**Calculated outward shift of the neighbours and maximum shift of a host atom for point defects in crystals that contain rhenium**

The following table contains calculated values: the outward shift of the neighbours and maximum shift of a host atom of 13 point defects in crystals that contain rhenium, obtained with PET-OMAD-S in UPET 0.3.1.

```
crystal     crystal structure                                                               defect  mean outward shift of neighbours (Å)  max. shift of a host atom (Å)
ReWO6                  P4/mmm                                         Re vacancy, cell of 31 atoms                                 0.074                           0.18
Hf9Re4O3             P6_3/mmc          Hf-on-Re antisite (next to 6 Hf and 6 Re), cell of 32 atoms                                 0.044                           0.05
Re3MoTe4S4                R3m                   Mo-on-Te antisite (next to 3 Re), cell of 48 atoms                                 0.030                           0.07
Re2MoO9                  Cmmm                                  Mo-on-Re antisite, cell of 24 atoms                                 0.024                           0.03
AlGaNi4Re2               C2/m                                  Re-on-Ga antisite, cell of 32 atoms                                 0.005                           0.05
TaRe                     Cmmm                                         Re vacancy, cell of 31 atoms                                -0.008                           0.03
Re                        hcp                                         Re vacancy, cell of 47 atoms                                -0.010                           0.03
Re2C                 P6_3/mmc                                          C vacancy, cell of 23 atoms                                -0.015                           0.02
ReMo                     R-3m                                  Re-on-Mo antisite, cell of 32 atoms                                -0.017                           0.02
ReW3                    Pm-3n                                         Re vacancy, cell of 31 atoms                                -0.036                           0.04
TaReTe2S2                Imm2                  S vacancy (next to 2 Re and 1 Ta), cell of 23 atoms                                -0.042                           0.09
ReMoTe2S2                Imm2                                   S-on-Mo antisite, cell of 24 atoms                                -0.119                           0.22
Na2Re2AsP                P4mm  As vacancy, +3% biaxial strain in the (001) plane, cell of 23 atoms                                -0.265                           0.45
```

The largest outward shift of the neighbours is found for the Re vacancy in ReWO6 and the smallest for the As vacancy in Na2Re2AsP. The maximum shift of a host atom does not follow the outward shift of the neighbours in any evident way here. For the 3 crystals that contain oxygen, the outward shift of the neighbours averages 0.047 Å, against -0.048 Å for the other crystals.